## Band gap and surface energy of films that contain indium

For 10 films that contain indium, the band gap and surface energy given below were obtained from PBE calculations performed with the unnamed plane-wave code.

```
crystal         crystal structure    film  band gap (eV)  surface energy (J/m²)
Al2InN3(11-20)               P3m1   8.1 Å           1.04                   1.50
ScAlIn2N4(010)                 Cm   6.9 Å           1.24                   1.30
AlInO3(11-20)                 R3c   5.2 Å           1.52                   1.09
Ga2InAs3(010)                Imm2   6.2 Å           0.24                   0.56
Mg3ZnIn2(010)               P-62m  14.9 Å           0.00                   0.55
In2AsP(11-20)                 R3m   6.4 Å           0.64                   0.54
InAs(110)             zinc blende  13.1 Å           0.49                   0.45
MgIn3(100)                 I4/mmm  11.5 Å           0.00                   0.43
InTlP2(11-20)                 R3m   4.3 Å           1.38                   0.38
InCuSe2(110)                I-42d   4.1 Å           1.18                   0.26
```

The surface energy and the band gap appear to be unrelated in this table. Separating the 3 crystals that contain aluminium from the others gives mean values of the band gap of 1.27 eV and 0.56 eV, respectively.